Density and lattice parameter a computed for crystals with the fluorite structure

We calculate the density and lattice parameter a of 14 crystals with the fluorite structure with CHGNet 0.3.0 in the chgnet package, and the following table reports the results. The calculations do not produce the mean atomic mass. We obtain it from the formula.

| crystal | density (g/cm³) | a (Å) | mean atomic mass (u) |
|---|---|---|---|
| HfO2 | 10.72 | 5.0717 | 70 |
| CeO2 | 7.00 | 5.4660 | 57 |
| GaSn2 | 6.18 | 6.9098 | 102 |
| PbF2 | 7.53 | 6.0016 | 82 |
| IrSn2 | 10.79 | 6.4182 | 143 |
| CaF2 | 3.09 | 5.5149 | 26 |
| SiO2 | 3.95 | 4.6574 | 20 |
| SrCl2 | 3.03 | 7.0321 | 53 |
| MgF2 | 3.31 | 5.0011 | 21 |
| PtSn2 | 10.38 | 6.5173 | 144 |
| SrF2 | 4.15 | 5.8601 | 42 |
| CdF2 | 6.02 | 5.4943 | 50 |
| BaF2 | 4.72 | 6.2714 | 58 |
| AuSb2 | 9.22 | 6.8207 | 147 |

Among these crystals, SrCl2 has the largest lattice parameter a, 7.0321 Å, and SiO2 the smallest, 4.6574 Å. As a rule, though not without exception, the crystals with the higher mean atomic mass also show the larger lattice parameter a. One exception concerns HfO2 and SrF2: HfO2 has the higher mean atomic mass, 70 u compared with 42 u, but its lattice parameter a, 5.0717 Å, is smaller than the 5.8601 Å of SrF2. We see a steady rise in the lattice parameter a when a single element moves down its group: MgF2 5.0011 Å, CaF2 5.5149 Å, SrF2 5.8601 Å, BaF2 6.2714 Å.